## The band gap, density and mean nearest-neighbour distance of crystals of space group Pnma from calculation

We calculated the band gap, density and mean nearest-neighbour distance of 9 crystals of space group Pnma with LDA in GPAW. The table collects the results.

| crystal | band gap (eV) | density (g/cm³) | mean nearest-neighbour distance (Å) |
|---|---|---|---|
| HfRuSi | 0.00 | 11.201 | 2.5249 |
| HfFeSi | 0.00 | 10.502 | 2.4239 |
| PdB | 0.00 | 9.755 | 2.0054 |
| Bi2Se3 | 0.80 | 8.224 | 2.7846 |
| NiB | 0.00 | 7.543 | 1.9289 |
| BiSeCl | 1.45 | 6.896 | 2.7967 |
| BaBr2 | 3.89 | 5.220 | 3.2058 |
| BaCl2 | 4.63 | 4.263 | 3.0504 |
| MgH2 | 1.64 | 1.855 | 1.9694 |

A larger band gap mostly goes with a lower density. Against this tendency, Bi2Se3 has a larger band gap than NiB (0.80 eV and 0.00 eV) and still a higher density (8.224 g/cm³ and 7.543 g/cm³). As is usual for LDA, the calculated band gaps are expected to be smaller than measured ones.